Each row gives the mean nearest-neighbour distance and Debye temperature of one of 14 crystals of three elements, as calculated with PET-OMat-S in UPET.

<table>
<tr><th>crystal</th><th>mean nearest-neighbour distance (Å)</th><th>elastic Debye temperature (K)</th></tr>
<tr><td>B4P3N (P-43m)</td><td>1.8008</td><td>1144</td></tr>
<tr><td>AgPN2 (I-42d)</td><td>1.8450</td><td>543</td></tr>
<tr><td>TaAl2C2 (P6_3/mmc)</td><td>2.1001</td><td>478</td></tr>
<tr><td>HfTiN (Pmn2_1)</td><td>2.1503</td><td>467</td></tr>
<tr><td>TaMoC2 (P4/mmm)</td><td>2.2124</td><td>563</td></tr>
<tr><td>Ni7PtSi8 (Cm)</td><td>2.3020</td><td>433</td></tr>
<tr><td>BaCu2S3 (Cmcm)</td><td>2.4465</td><td>187</td></tr>
<tr><td>AlCo2Mo (Cmmm)</td><td>2.5557</td><td>401</td></tr>
<tr><td>MgCdSe2 (Pmc2_1)</td><td>2.6204</td><td>208</td></tr>
<tr><td>MnAlRu6 (P4/mmm)</td><td>2.6382</td><td>415</td></tr>
<tr><td>TaW2Ge6 (C222)</td><td>2.6535</td><td>370</td></tr>
<tr><td>VPdPt (Fddd)</td><td>2.6900</td><td>352</td></tr>
<tr><td>Fe2NiPt5 (I4/mmm)</td><td>2.7181</td><td>322</td></tr>
<tr><td>Ge5Sn2Pb3 (I-4m2)</td><td>2.7385</td><td>194</td></tr>
</table>

- The highest Debye temperature in the table belongs to B4P3N (1144 K), the lowest to BaCu2S3 (187 K).
- Crystals with a higher Debye temperature mostly have a smaller mean nearest-neighbour distance.
- TaW2Ge6 and BaCu2S3 do not fit. The Debye temperature is higher for TaW2Ge6 (370 K against 187 K), while the mean nearest-neighbour distance of TaW2Ge6 is larger (2.6535 Å against 2.4465 Å).
- For the 3 crystals that contain nitrogen, the mean Debye temperature is 718 K, against 357 K for the others.